### Table of bulk modulus and volume per atom for crystals that contain nitrogen

Using UPET, I obtained the bulk modulus and volume per atom of 16 crystals that contain nitrogen at the PET-OMat-S level. These calculated values are listed in the table.

```
crystal,structure,bulk modulus (GPa),volume per atom (Å³)
ZrNb3C2N2,P3m1,267.82,11.4
ScAlGa2N4,P-4m2,162.28,12.2
Na2TaNbN4,C2/m,129.10,12.2
Hf3Nb2C2N3,Imm2,259.29,11.7
Ta2Nb3CN4,Amm2,314.48,11.2
Ga2InB3N6,P3m1,211.24,9.4
ZnGeN2,R3m,141.95,11.9
Al2PN,Cm,118.95,15.0
TiPN3,Amm2,176.65,13.0
HfW2MoN4,Pm,334.17,10.6
LiCdN,half-Heusler,105.81,13.1
Ta6CN2,P-31c,283.05,13.6
YSc6AlN8,C2/m,189.00,11.6
WMo7N8,C2/m,357.51,10.1
ZrHf5N8,I-4,141.12,15.6
TaVN2,Imm2,334.79,9.9
```

As a rule, though not without exception, a crystal with a higher bulk modulus has a smaller volume per atom here. This does not hold for Ta6CN2 and ZnGeN2. Although Ta6CN2 has the higher bulk modulus (283.05 GPa against 141.95 GPa), its volume per atom (13.6 Å³) is larger than that of ZnGeN2 (11.9 Å³). I find the highest bulk modulus for WMo7N8 (357.51 GPa) and the lowest bulk modulus for LiCdN (105.81 GPa).